Table of maximum atomic spin moment and gap between filled and empty levels for oxygen-doped crystals

The table lists the maximum atomic spin moment and gap between filled and empty levels of 10 oxygen-doped crystals. All values were calculated with HSE06@PBE in GPAW. A separate relaxation with PBEsol gave the crystal structures used here.

| crystal | crystal structure | defect | max. spin moment of an atom (μB) | gap between filled and empty levels (eV) |
|---|---|---|---|---|
| B3P2N | Cmc2_1 | O-doped, cell of 48 atoms | 0.107 | 0.87 |
| Si5GeN8 | I-4 | O-doped, cell of 28 atoms | 0.228 | 1.18 |
| B3PC6N2 | P1 | O-doped, cell of 48 atoms | 0.200 | 1.22 |
| B3PN2 | Cm | O-doped, cell of 36 atoms | 0.136 | 1.34 |
| BN | Cmc2_1 | O-doped, +1.6% biaxial strain in the (11-20) plane, cell of 32 atoms | 0.168 | 1.40 |
| AlTlF4 | I4/mcm | O-doped, cell of 24 atoms | 0.283 | 1.49 |
| NaLiAsPN4 | I-4 | O-doped, cell of 32 atoms | 0.210 | 1.50 |
| CsHClF | Ima2 | O-doped, cell of 32 atoms | 0.442 | 3.61 |
| LiF | wurtzite | O-doped, cell of 36 atoms | 0.496 | 3.76 |
| MgF2 | Pa-3 | O-doped, cell of 24 atoms | 0.502 | 4.32 |

The gap between filled and empty levels tends to follow the maximum atomic spin moment. When the maximum atomic spin moment is larger, the gap between filled and empty levels is mostly larger. O-doped Si5GeN8 and O-doped BN go against this trend. O-doped Si5GeN8 has the larger maximum atomic spin moment of the two, 0.228 μB against 0.168 μB. Yet its gap between filled and empty levels is smaller: 1.18 eV against 1.40 eV. Of all crystals here, O-doped MgF2 has the largest gap between filled and empty levels, with 4.32 eV. At the other end is O-doped B3P2N, with 0.87 eV. We can split the table in two. The 4 crystals that contain fluorine average 3.29 eV in gap between filled and empty levels. The others average 1.25 eV.